**Calculated maximum gap near the Fermi level, change in volume per atom and distance to the site's neighbours of silicon-doped crystals**

So far I have finished 14 silicon-doped crystals. The table shows their maximum gap near the Fermi level, change in volume per atom and distance to the site's neighbours, all calculated with PBEsol in VASP.

```
crystal,crystal structure,defect,max. gap near the Fermi level (eV),change in volume (%),mean distance to neighbours (Å)
GaAlN2,Pmc2_1,"Si-doped, cell of 32 atoms",2.98,0.07,1.79
AlN,R3m,"Si-doped, +2.25% biaxial strain in the (111) plane, cell of 32 atoms",2.95,-0.56,1.80
GaPbBO4,Pnma,"Si-doped, cell of 28 atoms",2.52,-5.24,1.82
AlB5N6,R3,"Si-doped, cell of 48 atoms",2.26,4.18,1.84
AlGaIn2O6,R3,"Si-doped, cell of 40 atoms",1.92,0.22,1.84
Al3Ga2P5,Imm2,"Si-doped, cell of 30 atoms",1.34,-1.06,2.28
CdGeO3,R-3c,"Si-doped, cell of 40 atoms",1.21,-1.40,1.84
B6P5N,Cm,"Si-doped, cell of 48 atoms",0.96,1.83,1.85
Al2InAsP2,P3m1,"Si-doped, cell of 24 atoms",0.72,0.71,2.42
CdP2,I4_122,"Si-doped, cell of 24 atoms",0.65,0.57,2.27
ScAlN2,R-3m,"Si-doped, cell of 28 atoms",0.64,-1.31,1.99
Al2Ga2SbAs3,C2,"Si-doped, cell of 32 atoms",0.58,-0.13,2.42
Al5GaN6,P3m1,"Si-doped, cell of 48 atoms",0.41,3.28,2.21
AlIn2As3,I-4m2,"Si-doped, cell of 30 atoms",0.30,0.03,2.50
```

Among these results, Si-doped AlIn2As3 has the smallest maximum gap near the Fermi level (0.30 eV) and Si-doped GaAlN2 the largest maximum gap near the Fermi level (2.98 eV). On the whole, a smaller distance to the site's neighbours is mostly found in the crystals whose maximum gap near the Fermi level is larger.

The trend fails for Si-doped Al2InAsP2 and Si-doped Al5GaN6. Si-doped Al2InAsP2 leads in maximum gap near the Fermi level, 0.72 eV to 0.41 eV, and yet its distance to the site's neighbours of 2.42 Å is larger than the 2.21 Å of Si-doped Al5GaN6. The 3 crystals that contain arsenic have a mean maximum gap near the Fermi level of 0.53 eV, while the others average 1.62 eV.